# On the minimum direct gaps of crystals of space group P3m1

The table below lists the minimum direct gaps of 6 crystals of space group P3m1, as they were calculated with WC in GPAW. The crystal structures had been relaxed beforehand with HSE06. The mean atomic mass listed in the table followed from the formula alone, not from the calculations.

| crystal | mean atomic mass (u) | minimum direct gap (eV) |
|---|---|---|
| InAlSb2 | 96 | 0.353 |
| GaInP2 | 62 | 0.464 |
| AlInAs2 | 73 | 0.480 |
| InAlN2 | 42 | 0.999 |
| AlBPN | 21 | 1.302 |
| AlInP2 | 51 | 1.520 |

The largest minimum direct gap in the table was that of AlInP2, 1.520 eV, and the smallest was that of InAlSb2, 0.353 eV. As a tendency, the mean atomic mass decreased across the table as the minimum direct gap increased. One exception was AlInAs2: its minimum direct gap was larger than that of GaInP2 (0.480 eV against 0.464 eV), yet its mean atomic mass, 73 u, was higher than the 62 u of GaInP2. Splitting the table into the 3 crystals that contain phosphorus and the rest gave mean values of the minimum direct gap of 1.095 eV and 0.611 eV, respectively.